## Point defects in crystals that contain carbon: density of states near the Fermi level and defect formation energy

Here are 8 point defects in crystals that contain carbon with their density of states near the Fermi level and defect formation energy. The values were calculated with r2SCAN, using VASP.

```
crystal,crystal structure,defect,DOS within 0.4 eV of the Fermi level (states/eV per atom),defect formation energy (eV)
ZrTa2C3,I4/mmm,"Zr vacancy, cell of 29 atoms",0.246,5.907
TiTaNbC3,I4mm,"Ta vacancy, cell of 29 atoms",0.243,5.376
YB2C2,P4/mbm,"B interstitial, cell of 41 atoms",0.141,2.475
Si7Ge2SnC6,Pm,"Sn-on-Si antisite (site 7 of 7), cell of 32 atoms",0.094,2.443
W2C,P-31m,"W vacancy, cell of 26 atoms",0.450,1.434
Hf3W3C5,Cm,"C vacancy (site 2 of 3), cell of 32 atoms",0.329,1.240
Si5GeC4,Imm2,"Si vacancy (next to 2 C), cell of 29 atoms",0.131,0.763
Al3InC3,P-6m2,"Li interstitial, cell of 29 atoms",0.193,-0.734
```

I could not find any clear connection between the density of states near the Fermi level and the defect formation energy in these crystals. Of the crystals in the table, the W vacancy in W2C has the highest density of states near the Fermi level (0.450 states/eV per atom) and the Sn-on-Si antisite in Si7Ge2SnC6 the lowest density of states near the Fermi level (0.094 states/eV per atom). The defects are neutral, and their energies refer to atoms exchanged with the pure elements.